## Computed band gap and effective electron mass of selected crystals of space group Pm that contain nitrogen

This table gives calculated values of the band gap and effective electron mass for 12 crystals of space group Pm that contain nitrogen. All calculations were carried out with PBE in VASP.

| crystal | band gap (eV) | electron mass (mₑ) |
|---|---|---|
| ScIn2BN4 | 0.877 | 0.190 |
| Si4GePbN8 | 1.431 | 0.518 |
| ZrSi3GeSnN8 | 1.892 | 0.384 |
| YAl2InN4 | 1.065 | 0.207 |
| La2Y2N3F3 | 1.968 | 0.589 |
| HfSn2N4 | 0.640 | 0.218 |
| Y3Al3In2N8 | 0.943 | 0.211 |
| Al3Ga3In2N8 | 0.999 | 0.175 |
| ScAlIn2N4 | 1.157 | 0.186 |
| Si2Ge3PbN8 | 1.178 | 0.324 |
| ZrHfSi2Ge2N8 | 2.015 | 0.383 |
| YScAlInN4 | 1.381 | 0.401 |

The largest effective electron mass here is that of La2Y2N3F3, 0.589 mₑ, and the smallest is found for Al3Ga3In2N8, 0.175 mₑ. As the band gap becomes larger, the effective electron mass mostly becomes larger too, with some exceptions.

ScAlIn2N4 and HfSn2N4 go against this tendency. The band gap is larger for ScAlIn2N4 (1.157 eV) than for HfSn2N4 (0.640 eV), whereas the effective electron mass of ScAlIn2N4, 0.186 mₑ, is smaller than that of HfSn2N4, 0.218 mₑ. Averaged over the 6 crystals that contain indium, the effective electron mass is 0.228 mₑ. The remaining crystals average 0.403 mₑ.